### Elastic constant C11 and lattice parameter a of crystals of space group P-4m2 that contain nitrogen

Using VASP with PBEsol, the elastic constant C11 and lattice parameter a were calculated for 6 crystals of space group P-4m2 that contain nitrogen, and the results are collected in the table below.

| crystal | C11 (GPa) | a (Å) |
|---|---|---|
| KMgScN2 | 127.4 | 3.90 |
| YInN2 | 198.2 | 3.65 |
| Ga2PN | 218.1 | 3.52 |
| Pt2IN | 139.6 | 3.36 |
| InAlN2 | 303.8 | 3.30 |
| InBN2 | 397.7 | 2.92 |

Among these crystals, the elastic constant C11 is highest for InBN2 (397.7 GPa) and lowest for KMgScN2 (127.4 GPa). Crystals with a higher elastic constant C11 mostly have a smaller lattice parameter a, although this is a tendency and not a strict rule. An exception is YInN2: its elastic constant C11 is higher than that of Pt2IN (198.2 GPa against 139.6 GPa), yet its lattice parameter a is larger (3.65 Å against 3.36 Å).